# Minimum direct gaps of crystals that contain nitrogen

The table lists the minimum direct gaps of 12 crystals that contain nitrogen, as calculated with revPBE in GPAW. The crystal structures were relaxed beforehand with PBE. Unlike the other values, the mean atomic mass follows from the chemical formula.

```
crystal              mean atomic mass (u)  minimum direct gap (eV)
Si3N4 (P31c)                           20                      4.8
HfSi5N8 (Pm)                           31                      3.0
ScAl2GaN4 (P3m1)                       28                      2.9
ZrSi5N8 (Pm)                           25                      2.7
ScGaBN3 (P3m1)                         28                      2.5
YScAl2Ga4N8 (I-4m2)                    36                      2.2
YAlInN3 (P3m1)                         45                      1.8
Sc2InN3 (Immm)                         41                      1.7
YAlN2 (I4_1/amd)                       36                      1.2
Sc2AlGaN4 (P2/m)                       30                      1.2
Sc2In3BN6 (Cm)                         44                      1.0
Y3GaIn2N6 (P4mm)                       54                      0.5
```

The largest minimum direct gap in the table is found for Si3N4 (4.8 eV), the smallest for Y3GaIn2N6 (0.5 eV). Where the minimum direct gap is larger, the mean atomic mass is, as a rule, lower. This tendency is not followed by HfSi5N8 and ScGaBN3. Although HfSi5N8 has the larger minimum direct gap (3.0 eV against 2.5 eV), its mean atomic mass is higher (31 u against 28 u). A mean minimum direct gap of 3.5 eV is found for the 3 crystals that contain silicon, compared with 1.7 eV for the remainder.